# Band gap, energy above the bulk and mean nearest-neighbour distance for a set of sheets that contain oxygen

Listed below are 8 sheets that contain oxygen with their band gap, energy above the bulk and mean nearest-neighbour distance. These are calculated values, obtained with PBE+D3 in CP2K 2026.2.

```
crystal            form  band gap (eV)  energy above the bulk (J/m²)  mean nearest-neighbour distance (Å)
Sr2CuI2O2  single layer            0.0                           0.3                               2.5858
Bi2S2O     single layer            1.0                           0.7                               2.5283
SnO            2 layers            1.2                           0.4                               2.2705
Ge2CO2         2 layers            1.6                           0.4                               1.8529
PbO            2 layers            2.3                           0.3                               2.2838
ZnSn2O3    single layer            2.4                           0.3                               2.1216
ZnSn3O4    single layer            2.5                           0.4                               2.1293
AlClO      single layer            5.9                           0.2                               2.0158
```

- Of the crystals in the table, AlClO has the largest band gap, at 5.9 eV, and Sr2CuI2O2 has the smallest band gap, at 0.0 eV.
- Crystals with a larger mean nearest-neighbour distance tend, on the whole, to have a smaller band gap.
- An exception can be seen in ZnSn3O4, whose mean nearest-neighbour distance (2.1293 Å) is larger than that of Ge2CO2 (1.8529 Å), while its band gap (2.5 eV) is larger than that of Ge2CO2 (1.6 eV).